**Electron affinity, minimum direct gap and ionisation energy of films with (11-20) faces**

The table lists the electron affinity, minimum direct gap and ionisation energy of 16 films with (11-20) faces, as calculated with SCAN in VASP. Prior to these calculations, the structures had been relaxed with PBE.

\begin{tabular}{lrrrrr}
\hline
crystal & crystal structure & film & electron affinity (eV) & minimum direct gap (eV) & ionisation energy (eV) \\
\hline
MgZnSeS(11-20) & P3m1 & 10.1 Å & 3.4 & 2.9 & 6.284 \\
CsNaCl2(11-20) & R-3m & 8.9 Å & 1.1 & 5.1 & 6.186 \\
Al2AsP(11-20) & R3m & 7.9 Å & 4.3 & 1.9 & 5.830 \\
Mg2ZnCdO4(11-20) & P3m1 & 5.1 Å & 3.8 & 2.0 & 5.793 \\
CdHgTeSe(11-20) & R3m & 6.8 Å & 4.3 & 1.2 & 5.453 \\
Mg2PBr(11-20) & R3m & 12.7 Å & 3.9 & 1.4 & 5.314 \\
Al2SbAs(11-20) & R3m & 8.5 Å & 4.2 & 1.5 & 5.293 \\
Al3Sb2As(11-20) & P3m1 & 6.4 Å & 5.0 & 0.4 & 5.263 \\
SiC2(11-20) & P3m1 & 5.9 Å & 4.7 & 0.7 & 5.204 \\
GaInSb2(11-20) & P3m1 & 4.5 Å & 3.8 & 1.4 & 5.193 \\
Ga2In3Sb2As3(11-20) & R3m & 6.6 Å & 4.5 & 0.8 & 4.992 \\
Al2InSb3(11-20) & P3m1 & 9.0 Å & 4.0 & 1.3 & 4.962 \\
ScGaN2(11-20) & P3m1 & 8.5 Å & 2.5 & 2.1 & 4.529 \\
LaLuO3(11-20) & – & 8 Å, La at the surface & 1.1 & 3.6 & 4.391 \\
Sc3AlN4(11-20) & R-3m & 6.3 Å & 2.3 & 1.9 & 3.864 \\
Cs6IClO2(11-20) & P-6m2 & 12.2 Å & 0.7 & 1.4 & 2.133 \\
\hline
\end{tabular}

Among the crystals listed, the electron affinity is largest for Al3Sb2As(11-20) at 5.0 eV and smallest for Cs6IClO2(11-20) at 0.7 eV. A tendency is seen for the electron affinity to be smaller in crystals whose minimum direct gap is larger. This does not hold for MgZnSeS(11-20) and Cs6IClO2(11-20). The minimum direct gap of MgZnSeS(11-20) is larger, 2.9 eV against 1.4 eV, while its electron affinity is larger, 3.4 eV against 0.7 eV. A mean electron affinity of 1.9 eV is found for the 3 crystals that contain oxygen, compared with 3.7 eV for the rest.